Mean nearest-neighbour distance and surface energy for films with (11-20) faces

Below are the mean nearest-neighbour distance and surface energy of 13 films with (11-20) faces, each obtained from a rigid-ion Morse calculation in LAMMPS 22 Jul 2025.

| crystal | crystal structure | film | mean nearest-neighbour distance (Å) | surface energy (J/m²) |
|---|---|---|---|---|
| ScAlO3(11-20) | R3m | 11.2 Å | 1.8696 | 1.842 |
| MgZrO3(11-20) | R3c | 5.3 Å | 2.0174 | 1.755 |
| ZnSiO3(11-20) | R3m | 9.4 Å | 1.7303 | 0.338 |
| LiAlO2(11-20) | R-3m | 12.7 Å | 1.8906 | 2.647 |
| ZnSnO3(11-20) | R3c | 5.4 Å | 1.9565 | 1.860 |
| MgTiO3(11-20) | R3c | 10.1 Å | 1.9088 | 1.845 |
| ZrZnO3(11-20) | R3c | 10.6 Å | 2.0047 | 2.184 |
| MgZnO2(11-20) | R3m | 8.0 Å | 1.9324 | 1.278 |
| ZnGeO3(11-20) | R3c | 10.2 Å | 1.8498 | 1.949 |
| ScAlMgO4(11-20) | R3m | 6.5 Å | 1.8916 | 1.622 |
| TiZnO3(11-20) | R-3 | 10.1 Å | 1.8878 | 1.725 |
| Al2O3(11-20) | R3m | 9.1 Å | 1.7577 | 2.469 |
| MgO(11-20) | wurtzite | 5.0 Å | 1.9486 | 1.283 |

MgZrO3(11-20) has the largest mean nearest-neighbour distance in the table (2.0174 Å), and ZnSiO3(11-20) has the smallest mean nearest-neighbour distance (1.7303 Å). Sorting by the surface energy gives no recognizable order in the mean nearest-neighbour distance.